**Calculated Fermi velocity and lattice parameter c of crystals of the WC type that contain silver**

Here I collect 9 crystals of the WC type that contain silver together with their Fermi velocity and lattice parameter c. All values come from my own r2SCAN calculations in the unnamed code.

| crystal | mean Fermi velocity (×10⁵ m/s) | c (Å) |
|---|---|---|
| AgSb | 11.60 | 4.563 |
| AgIr | 3.47 | 4.830 |
| LiAg | 10.56 | 4.444 |
| AgPd | 6.89 | 4.653 |
| CuAg | 11.64 | 4.381 |
| InAg | 12.17 | 4.589 |
| AgPt | 9.20 | 4.785 |
| GaAg | 12.17 | 4.399 |
| AlAg | 10.76 | 4.424 |

Where the lattice parameter c is larger, the Fermi velocity is mostly lower. Not every pair fits. For InAg and AlAg the lattice parameter c is 4.589 Å and 4.424 Å, the Fermi velocity 12.17 ×10⁵ m/s and 10.76 ×10⁵ m/s, so InAg has the higher Fermi velocity in spite of its larger lattice parameter c.